# Crystals that contain silver: band gap and effective electron mass

For 7 crystals that contain silver, the table gives the band gap and effective electron mass as obtained from rSCAN calculations carried out with VASP. The crystal structures used here had been relaxed beforehand with r2SCAN. The mean atomic mass in the table is not a result of the calculations but follows directly from the chemical formula.

| crystal | structure | mean atomic mass (u) | band gap (eV) | electron mass (mₑ) |
|---|---|---|---|---|
| AlGa2Ag3Se6 | C2 | 80.32 | 0.6 | 0.1 |
| Cu7AgO4 | C2/m | 51.39 | 0.7 | 2.1 |
| Al2GaAg3Se6 | C2 | 76.76 | 0.9 | 0.1 |
| AlInAg2Te4 | I-4 | 108.49 | 1.0 | 0.1 |
| Rb2AgSbCl6 | Fm-3m | 61.33 | 1.6 | 0.4 |
| KAgBr2 | P-3m1 | 76.69 | 2.8 | 0.3 |
| YAgO2 | R-3m | 57.19 | 2.9 | 0.6 |

Averaged over the 3 crystals that contain aluminium, the effective electron mass is 0.1 mₑ. For the remaining crystals the mean is 0.8 mₑ. The effective electron mass and the mean atomic mass run roughly against each other: a larger effective electron mass usually comes with a lower mean atomic mass.